Films that contain yttrium, with calculated mean nearest-neighbour distance and surface energy

Calculated data: mean nearest-neighbour distance and surface energy of 7 films that contain yttrium. Method: PET-MAD-S 1.6. Program: UPET.

```
crystal	crystal structure	film	mean nearest-neighbour distance (Å)	surface energy (J/m²)
CsYHgSe3(110)	Cmcm	8.1 Å	2.80	0.3
YTeF(100)	P4/nmm	8.1 Å	2.56	0.4
YAuPb(110)	half-Heusler	7.1 Å	2.91	1.1
YSc2InN4(100)	I4/mmm	7.0 Å	2.26	1.2
YPdGe(110)	half-Heusler	11.4 Å	2.66	1.2
Y2ScInN4(010)	Cm	5.1 Å	2.19	2.5
YIn2N3(10-10)	P-3m1	8.9 Å	2.21	2.6
```

The mean nearest-neighbour distance of YAuPb(110) is 2.91 Å, the largest here. The mean nearest-neighbour distance of Y2ScInN4(010) is 2.19 Å, the smallest here. The surface energy mostly runs against the mean nearest-neighbour distance. A larger mean nearest-neighbour distance tends to mean a lower surface energy. An example that breaks the trend is YAuPb(110), whose mean nearest-neighbour distance of 2.91 Å is larger than the 2.80 Å of CsYHgSe3(110), but whose surface energy of 1.1 J/m² is higher than the 0.3 J/m² of CsYHgSe3(110).